## Summary of elastic constant C13, mean nearest-neighbour distance and elastic constant C11 in crystals that contain titanium

The table lists elastic constant C13, mean nearest-neighbour distance and elastic constant C11 for 10 crystals that contain titanium, calculated with MACE-MPA-0 in MACE 0.3.16.

```
crystal	structure	C13 (GPa)	mean nearest-neighbour distance (Å)	C11 (GPa)
TiVN2	P-3m1	216.8	2.1012	487.69
TiTa2NbCo8	R3m	168.2	2.5050	325.54
Ti2AlN3	P6_3mc	159.1	1.9376	295.03
Ti2Co3Pt3	R-3m	135.5	2.6739	433.85
TiTaNb2	P4mm	123.6	2.8521	173.41
Ti4NiCu5	P4/mmm	116.5	2.5927	132.89
Ti7Al4Ru3	P4mm	115.8	2.7131	236.50
Ti3CoRuMo	P4mm	111.2	2.6490	304.38
YTiAl2O6	R3	111.1	1.9559	325.55
Ti4NbN5	I4/mmm	105.1	2.0882	451.92
```

Across these crystals, the elastic constant C11 says little about the elastic constant C13.